### Summary of work function and density of states near the Fermi level across films that contain titanium

Entries: 17 films that contain titanium. Columns: work function and density of states near the Fermi level, as calculated with r2SCAN in the unnamed code.

```
crystal	crystal structure	film	work function (eV)	DOS within 0.2 eV of the Fermi level (states/eV per atom)
Ti2FeOs(110)	–	8 Å, Os at the surface	4.9	0.7
TiPtSi2(010)	Pmc2_1	9.4 Å	4.8	0.5
Ti5WC6(100)	C2/m	19.2 Å	4.1	0.2
ZrTi2N3(10-10)	P-3m1	10.6 Å	4.0	0.4
ZrTiSi4(110)	F222	8.6 Å	4.0	0.6
Hf2TiC3(110)	I4/mmm	6.8 Å	4.0	0.2
TiSe(001)	Pnma	15.7 Å	3.9	0.7
Ti2In5(100)	P4/mbm	14.9 Å	3.9	0.8
Ti3CoPd2Ge3(010)	Amm2	11.5 Å	3.9	0.6
TiNi4Si2Ge(100)	–	9 Å, Ti at the surface	3.7	0.4
ZrTiSi2(100)	–	8 Å, Ti at the surface	3.7	0.5
Zr3Ti3SiGe2(10-10)	P-62m	12.1 Å	3.5	0.8
Ti3CN2(100)	C2/m	13.5 Å	3.5	0.3
Ti2O3(0001)	R-3c	9.3 Å	3.4	1.0
HfTi5N6(100)	C2/m	6.5 Å	2.8	0.4
TiN(001)	rock salt	14.7 Å	2.7	0.4
LaTiO3(100)	Pnma	5.6 Å	2.6	0.5
```

- The work function is largest for Ti2FeOs(110) and smallest for LaTiO3(100), at 4.9 eV and 2.6 eV.
- Knowing the density of states near the Fermi level of a crystal here says little about its work function.
- The mean work function is 3.2 eV among the 4 crystals that contain nitrogen and 3.9 eV among the rest.